MACE calculations with MACE-MPA-0+D3(BJ) gave the bulk modulus, Poisson's ratio, density and shear modulus of the 9 crystals that contain tungsten tabulated below. Calculations of this kind do not show whether all of these crystals can be made. Some exist only on paper.

| crystal | bulk modulus (GPa) | Poisson's ratio | density (g/cm³) | shear modulus (GPa) |
|---|---|---|---|---|
| WMo3S8 (Pmm2) | 74 | 0.257 | 5.6 | 43 |
| W2Mo2SeS7 (P3m1) | 70 | 0.255 | 6.6 | 41 |
| AlIn5WO12 (P1) | 165 | 0.335 | 7.0 | 61 |
| W2MoSeS5 (Cm) | 70 | 0.224 | 7.2 | 47 |
| W3MoSe2S6 (Cm) | 66 | 0.227 | 7.5 | 44 |
| WMoTeSe3 (C2/m) | 63 | 0.266 | 8.3 | 35 |
| WSeS (P6_3mc) | 60 | 0.212 | 8.4 | 42 |
| W2MoSi6 (C222) | 323 | 0.241 | 8.9 | 202 |
| W2TeSe2S (Cm) | 74 | 0.291 | 8.9 | 36 |

The density shows no clear dependence on the Poisson's ratio in these data.